The table below gives the mean nearest-neighbour distance and Fermi velocity of 15 crystals that contain silver, calculated with r2SCAN in VASP. The mean atomic mass in the table is not a result of the calculations. It follows directly from the formula.

\begin{tabular}{lrrrr}
\hline
crystal & structure & mean atomic mass (u) & mean nearest-neighbour distance (Å) & mean Fermi velocity (×10⁵ m/s) \\
\hline
CdAg2Pb & Heusler & 134 & 3.034 & 12.5 \\
ScAg & P4/nmm & 76 & 2.902 & 1.5 \\
InAgSn & P3m1 & 114 & 2.890 & 10.7 \\
HfGa2Ag & P4/mmm & 106 & 2.864 & 7.7 \\
CdAg2Au & Heusler & 131 & 2.862 & 14.0 \\
Ga3Ag & Cmmm & 79 & 2.832 & 11.9 \\
AgPt3 & Cu3Au type & 173 & 2.809 & 4.4 \\
TiAl2Ag & P-6m2 & 52 & 2.791 & 4.0 \\
TaAgW2 & Cmm2 & 164 & 2.735 & 5.1 \\
AgIr & Cmmm & 150 & 2.722 & 3.8 \\
AlAg & Cmmm & 67 & 2.715 & 10.9 \\
AgW2 & Fmmm & 159 & 2.714 & 5.4 \\
NiAg & R-3m & 83 & 2.687 & 4.0 \\
BeAgPt2 & Heusler & 127 & 2.644 & 10.8 \\
Co2CuAg & P-6m2 & 72 & 2.564 & 5.5 \\
\hline
\end{tabular}

The mean nearest-neighbour distance is largest for CdAg2Pb and smallest for Co2CuAg, at 3.034 Å and 2.564 Å. In this table, the Fermi velocity and the mean nearest-neighbour distance do not appear to be related in any clear way.